**Survey of ionisation energy and band gap across films with (11-20) faces**

Calculations with HSE06 in VASP provided the ionisation energy and band gap of 14 films with (11-20) faces, which are presented in the following table. All structures were first relaxed using PBE, and the present calculations were performed on these relaxed structures.

```
crystal           crystal structure             film  ionisation energy (eV)  band gap (eV)
Cu3AuSO(11-20)                  R3m            9.8 Å                     6.0           1.94
Al2AsP(11-20)                   R3m           13.9 Å                     5.9           1.60
NaBiTeSe(11-20)                 R3m            8.7 Å                     5.4           2.00
Cd2SeS(11-20)                  P3m1            6.4 Å                     6.5           2.77
HgZnTe2(11-20)                  R3m           11.3 Å                     5.5           1.48
ScAgS2(11-20)                   R3m            7.5 Å                     6.4           2.92
Mg2ZnCdO4(11-20)                R3m            6.2 Å                     6.2           2.50
Si2Sn(11-20)                  P-3m1  6.2 Å, H-capped                     5.3           2.12
Cd2HgSeS2(11-20)               P3m1            6.4 Å                     6.3           2.19
Ba2ScTaS6(11-20)                R-3           10.6 Å                     6.4           1.66
Al2CS(11-20)                    R3m            6.9 Å                     5.3           1.91
Zn2SeS(11-20)                   R3m            5.9 Å                     6.5           3.21
ZnO(11-20)                 wurtzite            9.9 Å                     7.2           2.83
ScAlN2(11-20)                  R-3m            7.6 Å                     4.3           1.61
```

The largest band gap in the table belongs to Zn2SeS(11-20), with 3.21 eV. At the other end of the range lies HgZnTe2(11-20), with 1.48 eV. On the whole, a larger band gap is accompanied by a higher ionisation energy. An exception is Si2Sn(11-20). Its band gap (2.12 eV) is larger than that of Ba2ScTaS6(11-20) (1.66 eV), yet its ionisation energy, 5.3 eV, is lower than the 6.4 eV of Ba2ScTaS6(11-20). Taking separately the 3 crystals that contain aluminium, one finds a mean band gap of 1.71 eV for them and of 2.33 eV for the rest.